For 17 crystals of space group Amm2 that contain oxygen, the band gaps were calculated with PBEsol using SIESTA. The results are tabulated below. All structures were taken from prior relaxations with r2SCAN. Unlike the other columns, the mean atomic mass came from the formula rather than from the calculations.

| crystal | band gap (eV) | mean atomic mass (u) |
|---|---|---|
| MgHf4ZnO10 | 4.486 | 60.2 |
| Sr2TaBiO6 | 3.470 | 66.1 |
| KLaHf2O6 | 3.400 | 63.1 |
| Ca2TaBiO6 | 3.292 | 56.6 |
| KZr2AlO6 | 3.254 | 34.5 |
| Ba3SrZr2O8 | 3.029 | 57.9 |
| Ba2HfTiO6 | 2.683 | 59.7 |
| HfTiPb2O6 | 2.682 | 73.7 |
| PbZrO3 | 2.578 | 69.3 |
| HfPbO3 | 2.568 | 86.7 |
| Sr2HfTiO6 | 2.490 | 49.8 |
| K3Ta2NbB2O12 | 2.314 | 39.3 |
| NaTaO3 | 2.202 | 50.4 |
| Ta2NbTl3B2O12 | 1.906 | 64.1 |
| CrMoO6 | 1.570 | 30.5 |
| Ba2TaBiO6 | 0.934 | 76.1 |
| WMoS3O | 0.000 | 65.3 |

The mean atomic mass and the band gap showed no evident connection across these crystals. PBEsol band gaps tend to underestimate the measured gaps.